# Crystals with the Heusler structure: Fermi velocity and maximum atomic spin moment

For 11 crystals with the Heusler structure, the Fermi velocity and maximum atomic spin moment were calculated in VASP 6.6.1 with PBE. The results are tabulated here. The crystal structures were relaxed beforehand with PBEsol. Mean atomic mass is taken from the formula, not from the calculations.

\begin{tabular}{lrrr}
\hline
crystal & mean Fermi velocity (×10⁵ m/s) & max. spin moment of an atom (μB) & mean atomic mass (u) \\
\hline
AlFeCo2 & 6.3 & 2.71 & 50.17 \\
MnCo2Si & 5.3 & 2.94 & 50.22 \\
FeCo2Si & 2.8 & 2.71 & 50.45 \\
MnGaCo2 & 1.9 & 2.67 & 60.63 \\
CrRu2Si & 1.2 & 2.06 & 70.56 \\
MnInNi2 & 4.6 & 3.46 & 71.79 \\
MnNi2Sn & 4.4 & 3.47 & 72.76 \\
MnNi2Sb & 4.6 & 3.47 & 73.52 \\
FeRu2Sn & 3.8 & 3.08 & 94.17 \\
CoRu2Sn & 2.0 & 1.81 & 94.95 \\
Fe2RuPb & 2.9 & 2.26 & 104.99 \\
\hline
\end{tabular}

The highest Fermi velocity belongs to AlFeCo2, at 6.3 ×10⁵ m/s. The lowest Fermi velocity belongs to CrRu2Si, at 1.2 ×10⁵ m/s. In most cases, the Fermi velocity is higher where the maximum atomic spin moment is larger. MnNi2Sn has a larger maximum atomic spin moment than AlFeCo2 (3.47 μB against 2.71 μB). Its Fermi velocity is nevertheless lower: 4.4 ×10⁵ m/s against 6.3 ×10⁵ m/s.